**Films with (111) faces: calculated mean nearest-neighbour distance and surface energy**

Below are the mean nearest-neighbour distance and surface energy for 15 films with (111) faces. All values come from PET-MAD-S 1.6 calculations that I ran in UPET.

| crystal | crystal structure | film | mean nearest-neighbour distance (Å) | surface energy (J/m²) |
|---|---|---|---|---|
| CoSi2(111) | fluorite | 18.4 Å | 2.29 | 1.5 |
| CdF2(111) | fluorite | 19.0 Å | 2.33 | 0.5 |
| Mg3P2(111) | Pn-3m | 3.5 Å | 2.42 | 0.5 |
| SrF2(111) | fluorite | 9.9 Å | 2.49 | 0.5 |
| Cu3Pt(111) | Cu3Au type | 4.3 Å | 2.55 | 1.7 |
| Ir3Mo(111) | Cu3Au type | 8.9 Å | 2.60 | 2.6 |
| W(111) | bcc | 10.1 Å | 2.61 | 4.0 |
| Ir(111) | fcc | 4.5 Å | 2.63 | 2.5 |
| ScIr3(111) | Cu3Au type | 6.7 Å | 2.71 | 2.4 |
| Ta(111) | bcc | 22.0 Å | 2.79 | 3.0 |
| LiAl3(111) | Cu3Au type | 11.6 Å | 2.80 | 0.8 |
| Ag3Au(111) | Cu3Au type | 7.0 Å | 2.90 | 0.9 |
| Au(111) | fcc | 18.8 Å | 2.93 | 0.8 |
| LuIn3(111) | Cu3Au type | 10.4 Å | 3.15 | 0.8 |
| BaCl2(111) | fluorite | 17.1 Å | 3.16 | 0.2 |

W(111) has the highest surface energy in the table, at 4.0 J/m², and BaCl2(111) the lowest surface energy, at 0.2 J/m². I see no clear relation between surface energy and mean nearest-neighbour distance in this table. Averaged over the 3 crystals that contain iridium, the surface energy is 2.5 J/m², against 1.3 J/m² for the rest.